This table collects work function, surface energy and density of states near the Fermi level for 14 films with (001) faces, each calculated with PBE in VASP 6.6.1.

| crystal | crystal structure | film | work function (eV) | surface energy (J/m²) | DOS within 0.2 eV of the Fermi level (states/eV per atom) |
|---|---|---|---|---|---|
| AlCu3(001) | Pmmn | 9.0 Å | 4.5 | 1.271 | 0.3 |
| HfSi2(001) | Cmcm | 9.1 Å | 4.3 | 1.496 | 0.4 |
| NiSi(001) | P2_13 | 6.8 Å | 4.6 | 0.878 | 0.4 |
| Al5Cd(001) | P2/m | 14.4 Å | 4.0 | 0.789 | 0.4 |
| Mg2Cd(001) | Cmcm | 10.1 Å | 3.8 | 0.540 | 0.4 |
| Al2Ni(001) | Immm | 16.0 Å | 4.1 | 1.565 | 0.5 |
| Mg2Zn(001) | C2/c | 5.0 Å | 3.8 | 0.595 | 0.5 |
| TiNbN2(001) | I4_1/amd | 8.7 Å | 2.9 | 1.216 | 0.5 |
| Ta2NbSi3Ge3(001) | C2 | 20.1 Å | 4.3 | 2.025 | 0.6 |
| WMo2(001) | Fmmm | 13.4 Å | 4.5 | 2.826 | 0.8 |
| Fe(001) | fcc | 5.2 Å | 4.7 | 2.133 | 0.9 |
| Fe4Ni(001) | I4/mmm | 21.3 Å | 3.9 | 2.421 | 1.0 |
| Zr2Hf3(001) | C2/m | 21.7 Å | 3.7 | 1.824 | 1.2 |
| IrRu2(001) | C2/m | 6.2 Å | 5.0 | 3.147 | 1.4 |

IrRu2(001) and AlCu3(001) mark the two ends of the range in density of states near the Fermi level, with 1.4 states/eV per atom and 0.3 states/eV per atom. On the whole, surface energy follows density of states near the Fermi level: where the density of states near the Fermi level is higher, the surface energy tends to be higher. Compare Mg2Zn(001) with AlCu3(001). Mg2Zn(001) has the higher density of states near the Fermi level, 0.5 states/eV per atom against 0.3 states/eV per atom, and still its surface energy of 0.595 J/m² is lower than the 1.271 J/m² of AlCu3(001).